MACE 0.3.16 was used with MACE-MPA-0 to calculate the mean nearest-neighbour distance, elastic constant C33 and elastic constant C12 of 13 crystals of space group P4mm. The table gives the results.

| crystal | mean nearest-neighbour distance (Å) | C33 (GPa) | C12 (GPa) |
|---|---|---|---|
| TaAlCoRu | 2.6113 | 334 | 176 |
| CeB5C | 1.7953 | 476 | 113 |
| CoCu3Sb2 | 2.5872 | 142 | 89 |
| TiNbPb2O6 | 2.0528 | 37 | 70 |
| SrZrAl4Pd4 | 2.6177 | 118 | 65 |
| TiAlNiAg | 2.5973 | 189 | 94 |
| NiPtRu2 | 2.6326 | 310 | 108 |
| FeNi9PdPt | 2.5266 | 279 | 166 |
| HfNbPb2O6 | 2.1162 | 139 | 103 |
| ZrNbPb2O6 | 2.1263 | 169 | 75 |
| ScFeBC | 1.8331 | 298 | 124 |
| Ag3Rh3Sb2 | 2.8075 | 123 | 96 |
| FeCu3Sb2 | 2.6109 | 134 | 61 |

In elastic constant C33, CeB5C leads the table with 476 GPa. TiNbPb2O6 comes last with 37 GPa. Where the elastic constant C12 is higher, the elastic constant C33 is mostly higher too. Ag3Rh3Sb2 and ZrNbPb2O6 break the tendency. With 96 GPa, the elastic constant C12 of Ag3Rh3Sb2 is higher than the 75 GPa of ZrNbPb2O6. Its elastic constant C33, 123 GPa, is lower than the 169 GPa of ZrNbPb2O6. TiNbPb2O6 and FeCu3Sb2 form another exception. TiNbPb2O6 has the higher elastic constant C12, 70 GPa against 61 GPa. Its elastic constant C33 is nonetheless lower, 37 GPa against 134 GPa. Averaged over the 3 crystals that contain lead, the elastic constant C33 is 115 GPa. Averaged over the others, it is 240 GPa.